### Crystals that contain lead, longitudinal speed of sound, transverse speed of sound and mean nearest-neighbour distance

For 10 crystals that contain lead I computed the longitudinal speed of sound, transverse speed of sound and mean nearest-neighbour distance using PET-MAD-S 1.6 as implemented in UPET. The values are collected below. Mean atomic masses follow from the formulas and are given here only for comparison.

\begin{tabular}{lrrrr}
\hline
crystal & longitudinal speed of sound (km/s) & transverse speed of sound (km/s) & mean nearest-neighbour distance (Å) & mean atomic mass (u) \\
\hline
SrPbF4 (R-3m) & 4.32 & 2.213 & 2.52 & 61.80 \\
PbF2 (fluorite) & 3.72 & 1.796 & 2.57 & 81.73 \\
CaZrAg2Pb2 (P-62m) & 3.37 & 1.666 & 2.94 & 126.91 \\
SnPb3Se4 (Pm-3m) & 3.22 & 1.738 & 3.08 & 132.02 \\
GePb2C (R3m) & 3.21 & 1.674 & 2.43 & 124.76 \\
GePb2C (Cm) & 3.36 & 1.816 & 2.44 & 124.76 \\
Sr3PbF8 (Cmmm) & 4.77 & 2.524 & 2.51 & 51.84 \\
SnPb3 (P-4m2) & 2.56 & 1.271 & 2.94 & 185.08 \\
YPb2 (P6/mmm) & 2.67 & 0.988 & 3.23 & 167.77 \\
Si3Ge5SnPb (P1) & 4.65 & 2.678 & 2.46 & 77.33 \\
\hline
\end{tabular}

There is a tendency for the transverse speed of sound to be lower in crystals whose mean atomic mass is higher, but it does not hold for every pair. Compare SnPb3Se4 with CaZrAg2Pb2: the first has the higher mean atomic mass (132.02 u against 126.91 u) and still the higher transverse speed of sound (1.738 km/s against 1.666 km/s). Of all entries, Si3Ge5SnPb comes out with the highest transverse speed of sound (2.678 km/s), while YPb2 has the lowest (0.988 km/s). Mean transverse speed of sound: 2.178 km/s over the 3 crystals that contain fluorine, 1.690 km/s over the rest.